The ionisation energy and band gap of films that contain gallium

The table lists 7 films that contain gallium with their ionisation energy and band gap. All values were calculated with SCAN in VASP 6.6.1. Relaxation of the structures was done earlier, with r2SCAN.

```
crystal           crystal structure    film  ionisation energy (eV)  band gap (eV)
Al4GaAsP4(11-20)                R3m   3.9 Å                   6.159            2.5
AlGa2As2P(010)                   Cm   4.0 Å                   5.704            2.1
Al3Ga2As5(11-20)                R3m   6.0 Å                   5.469            0.5
Al2GaSb3(11-20)                P3m1   4.3 Å                   5.221            1.5
GaAs(110)               zinc blende  22.0 Å                   5.068            1.0
Al4GaSb5(100)                  Imm2   6.5 Å                   5.049            0.2
Ga2InSb3(100)                 I-4m2   8.9 Å                   4.601            0.5
```

Of all crystals in the table, Al4GaAsP4(11-20) has the highest ionisation energy and Ga2InSb3(100) the lowest. Crystals with a larger band gap mostly have a higher ionisation energy as well. Compare GaAs(110) with Al3Ga2As5(11-20). The band gap is 1.0 eV for GaAs(110) and 0.5 eV for Al3Ga2As5(11-20). The ionisation energy is 5.068 eV for GaAs(110) and 5.469 eV for Al3Ga2As5(11-20), so it is lower for the crystal with the larger band gap.